What follows is a table of mean nearest-neighbour distance and surface energy for 8 films with (001) faces that contain selenium, computed with UPET 0.3.1 at the PET-OMat-S level.

```
crystal,crystal structure,film,mean nearest-neighbour distance (Å),surface energy (J/m²)
SnSe(001),rock salt,12.1 Å,2.77,0.06
PdSe2(001),Pa-3,6.3 Å,2.48,0.19
Ta4InTe4Se4(001),F-43m,5.6 Å,2.65,0.22
Pb2TeSe(001),C2/m,14.5 Å,3.01,0.25
KFeSe2(001),C2/c,7.8 Å,2.55,0.36
FeSe2(001),Pa-3,5.7 Å,2.34,0.76
FeCo2Se4(001),C2/m,16.1 Å,2.31,0.86
Co3Se4(001),C2/m,16.1 Å,2.33,1.03
```

The mean nearest-neighbour distance ranges from 2.31 Å for FeCo2Se4(001) up to 3.01 Å for Pb2TeSe(001). Looking at the mean nearest-neighbour distance and the surface energy side by side, one tends to fall as the other rises: a larger mean nearest-neighbour distance mostly comes with a lower surface energy. An example that runs the other way is Pb2TeSe(001), whose mean nearest-neighbour distance of 3.01 Å is larger than the 2.48 Å of PdSe2(001), while its surface energy, 0.25 J/m², is higher than the 0.19 J/m² found for PdSe2(001).